### Computed surface energy, work function and density of states near the Fermi level of films that contain nickel

The surface energy, work function and density of states near the Fermi level of 10 films that contain nickel were calculated with r2SCAN in VASP and are listed below.

| crystal | crystal structure | film | surface energy (J/m²) | work function (eV) | DOS within 0.2 eV of the Fermi level (states/eV per atom) |
|---|---|---|---|---|---|
| LaNi2P2(100) | I4/mmm | 7.9 Å | 1.2 | 3.83 | 0.69 |
| NiW(110) | P4/mmm | 7.5 Å | 2.9 | 4.39 | 0.90 |
| NiCu2Ag(100) | I-4m2 | 7.4 Å | 1.6 | 4.57 | 0.55 |
| Ni2SiGe(001) | P2_1/m | 11.3 Å | 1.5 | 4.58 | 0.41 |
| ZnBe6Ni(11-20) | R-3m | 5.5 Å | 1.8 | 5.03 | 0.35 |
| FeNi(001) | Pmma | 17.2 Å | 2.1 | 4.59 | 0.58 |
| TiAlNi2(110) | Heusler | 6.2 Å | 2.0 | 4.23 | 0.55 |
| NiPdSn4(101) | P4/mmm | 7.3 Å | 0.6 | 4.47 | 0.45 |
| NiPt3Si4(010) | P2_1/m | 8.8 Å | 1.6 | 4.98 | 0.34 |
| GaNiPdAs(100) | Pmn2_1 | 7.0 Å | 1.2 | 4.77 | 0.48 |

Work function: maximum 5.03 eV (ZnBe6Ni(11-20)), minimum 3.83 eV (LaNi2P2(100)). Crystals with a larger work function mostly have a lower density of states near the Fermi level. FeNi(001) and NiPdSn4(101) go against this. FeNi(001) has the larger work function (4.59 eV against 4.47 eV), yet its density of states near the Fermi level is higher: 0.58 states/eV per atom against 0.45 states/eV per atom.